### The band gap and effective electron mass of crystals that contain scandium

For 12 crystals that contain scandium, the band gap and effective electron mass were calculated with rVV10, using VASP 6.6.1. The results are collected in the table that follows. No calculation was needed for the mean atomic mass, which is fixed by the composition of each crystal.

```
crystal      structure  mean atomic mass (u)  band gap (eV)  electron mass (mₑ)
ScAl3N4          P-43m                  22.7            3.3               0.736
ScTaPb2O6         Pmm2                  73.6            2.5               0.328
Sc2AlN3             R3                  26.5            2.0               0.815
ScGaIn2O6        P-6m2                  44.0            1.5               0.216
Sc2Ge2O5         P-3m1                  35.0            1.1               0.664
ScAl2In2N5         R3m                  39.9            0.9               0.177
Sc3GeSbS7         P3m1                  46.1            0.8               1.418
Sc2Ge2Te5        P-3m1                  97.0            0.7               0.518
ScBiSb2Te6          Cm                 126.3            0.6               0.350
Sc4GeTe7         P-3m1                  95.5            0.5               0.681
ScGeSnSbSe5       P3m1                  83.7            0.5               0.543
Sc4Te5Se            Cm                  89.7            0.4               0.649
```

The largest band gap in the table belongs to ScAl3N4 (3.3 eV), the smallest to Sc4Te5Se (0.4 eV). As a rule, though not without exceptions, the band gap falls as the mean atomic mass rises. The tendency does not hold everywhere. For ScTaPb2O6, the mean atomic mass is 73.6 u, above the 35.0 u of Sc2Ge2O5, but the band gap of ScTaPb2O6, 2.5 eV, is larger than that of Sc2Ge2O5, 1.1 eV. ScBiSb2Te6 and Sc4Te5Se form another exception: ScBiSb2Te6 has the higher mean atomic mass (126.3 u against 89.7 u), yet its band gap of 0.6 eV is larger than the 0.4 eV of Sc4Te5Se. Separating out the 3 crystals that contain aluminium gives an average band gap of 2.1 eV for this group and 1.0 eV for all others.